# Minimum direct gaps of crystals that contain oxygen

The minimum direct gaps given here for 15 crystals that contain oxygen came from PBE+D4 calculations run in CP2K. The crystal structures had been relaxed with PBE before these calculations. Unlike the other columns, the mean atomic mass came directly from the formula of each crystal.

| crystal | structure | mean atomic mass (u) | minimum direct gap (eV) |
|---|---|---|---|
| LuInO3 | C2/m | 68 | 2.310 |
| Cu7AuO4 | C2/m | 59 | 0.281 |
| Cs2Na2Sb2O5 | Cm | 58 | 2.848 |
| AgAsO3 | C2/c | 46 | 0.986 |
| KCu7O4 | C2/m | 46 | 0.718 |
| MgZn2CdO4 | Amm2 | 41 | 0.755 |
| MgZn2CdO4 | Cm | 41 | 0.752 |
| GaCuO2 | P6_3/mmc | 41 | 1.475 |
| MgZn5O6 | P31m | 37 | 1.072 |
| Li2MgSb2O7 | I4/mmm | 33 | 1.458 |
| AlGaO3 | C2/m | 29 | 2.994 |
| AlGaO3 | R-3 | 29 | 3.846 |
| Al2O3 | R-3c | 20 | 5.765 |
| CaCO3 | Pnma | 20 | 4.706 |
| NaLi7O4 | P-43m | 11 | 4.385 |

Where the minimum direct gap was larger, the mean atomic mass was mostly lower. An example that did not follow was LuInO3 against MgZn2CdO4 (Cm). The minimum direct gap was 2.310 eV for LuInO3 and 0.752 eV for MgZn2CdO4 (Cm), yet the mean atomic mass of LuInO3 (68 u) was higher than that of MgZn2CdO4 (Cm) (41 u).

At the two ends of the range of minimum direct gap stood Al2O3 with 5.765 eV and Cu7AuO4 with 0.281 eV. Averaged over the 3 crystals that contain aluminium, the minimum direct gap was 4.202 eV. For the remaining crystals the mean was 1.812 eV.